Calculated change in volume per atom and distance to the site's neighbours of point defects in crystals that contain zirconium

We calculated the change in volume per atom and distance to the site's neighbours of 8 point defects in crystals that contain zirconium with MS2 in VASP. The table collects the results.

| crystal | crystal structure | defect | change in volume (%) | mean distance to neighbours (Å) |
|---|---|---|---|---|
| Zr2TiN3 | P-3m1 | 8.33% F | 1.413 | 2.3824 |
| Zr2Hf3N5 | Immm | 10% C | 0.830 | 2.2559 |
| ZrNb5CN5 | P3m1 | 20% O | 0.550 | 2.3220 |
| ZrAlNi | P-62m | 16.7% Ga | −0.452 | 2.8153 |
| ZrHf3Al2N2 | P3m1 | 25% Ga | −0.562 | 3.0230 |
| ZrAlCu | Imma | 25% Hf | −0.794 | 3.0307 |
| Zr2SiGe | P2_1/m | 25% Nb | −3.177 | 2.7650 |
| Zr2N | rutile | 25% Nb | −4.389 | 2.1761 |

For these crystals, change in volume per atom and distance to the site's neighbours are not clearly related. The mean distance to the site's neighbours is 2.9563 Å for the 3 crystals that contain aluminium and 2.3803 Å for the others. Among these crystals, ZrAlCu with 25% Hf has the largest distance to the site's neighbours, at 3.0307 Å, and Zr2N with 25% Nb the smallest distance to the site's neighbours, at 2.1761 Å.